## Computed formation energy and density across crystals of three elements

Calculations with PET-OMAD-S+D3(BJ) in UPET give the formation energy and density shown here. The set holds 12 crystals of three elements. The calculations do not give the mean atomic mass. It follows directly from the formula.

| crystal | structure | formation energy (eV/atom) | density (g/cm³) | mean atomic mass (u) |
|---|---|---|---|---|
| Al2SbAs | Ima2 | -0.165 | 4.143 | 63 |
| InSb3S6 | R3m | -0.456 | 5.094 | 67 |
| In3As2P | Imm2 | -0.134 | 5.500 | 88 |
| Mo4Te5S3 | Pm | -0.533 | 7.466 | 93 |
| Ga3InAs4 | P3m1 | -0.207 | 5.551 | 78 |
| YAgSe2 | P3m1 | -1.158 | 6.058 | 89 |
| GeSn5C6 | P31m | 0.657 | 6.858 | 62 |
| BaNa2S2 | P-3m1 | -1.608 | 3.252 | 49 |
| Sr3ReH7 | P6_3/mmc | -0.497 | 4.827 | 41 |
| NaCdP | P6_3mc | -0.203 | 3.903 | 55 |
| NaHS | P2_1/m | -0.796 | 2.007 | 19 |
| Al4SeS3 | P3m1 | -0.818 | 2.771 | 35 |

- In most cases, the mean atomic mass is higher when the density is higher. This is a tendency, not a law.
- Take GeSn5C6 and In3As2P. GeSn5C6 has the higher density, 6.858 g/cm³ against 5.500 g/cm³. But its mean atomic mass is lower, 62 u against 88 u.
- Although its atoms are heavier, In3As2P is less dense than GeSn5C6. The reason lies in the volumes. Each atom in In3As2P takes up 26.432 Å³, each in GeSn5C6 only 14.896 Å³. Dividing mean atomic mass by volume per atom gives the density.
- A mean density of 3.054 g/cm³ holds for the 3 crystals that contain sodium. The remaining crystals average 5.363 g/cm³.
- Mo4Te5S3 has the highest density in the table, at 7.466 g/cm³. NaHS has the lowest density, at 2.007 g/cm³.